Using VASP 6.6.1, I obtained the minimum direct gaps of 11 crystals of three elements at the r2SCAN+rVV10 level. These calculated values are listed in the table. The crystal structures were relaxed beforehand with PBE+D3(BJ). The mean atomic mass is given for reference and comes from the chemical formula, not from any calculation.

| crystal | structure | minimum direct gap (eV) | mean atomic mass (u) |
|---|---|---|---|
| W4Se5S3 | P3m1 | 1.186 | 102.20 |
| GeSnP2 | R3m | 1.236 | 63.32 |
| Mo4Se5S3 | P3m1 | 1.083 | 72.90 |
| ZnSn3O4 | Pmm2 | 1.901 | 60.69 |
| W2TeS3 | Pmc2_1 | 1.350 | 98.58 |
| MgSnS2 | I4mm | 1.602 | 51.78 |
| WMoS4 | C2/m | 1.691 | 68.01 |
| W3MoS8 | Imm2 | 1.653 | 75.33 |
| CdGeCl6 | R3 | 2.960 | 49.72 |
| In3Se2S | Cm | 0.826 | 89.08 |
| Sb2Te2Se | R3m | 0.245 | 115.54 |

In this set, the minimum direct gap is largest for CdGeCl6 and smallest for Sb2Te2Se, at 2.960 eV and 0.245 eV respectively. Crystals with a higher mean atomic mass tend to have a smaller minimum direct gap, although the trend is not strict. This does not hold for W2TeS3 and Mo4Se5S3. Although W2TeS3 has the higher mean atomic mass (98.58 u against 72.90 u), its minimum direct gap (1.350 eV) is larger than that of Mo4Se5S3 (1.083 eV). A further exception is found for W3MoS8 and GeSnP2: W3MoS8 has the higher mean atomic mass (75.33 u against 63.32 u), yet its minimum direct gap of 1.653 eV is larger than the 1.236 eV of GeSnP2.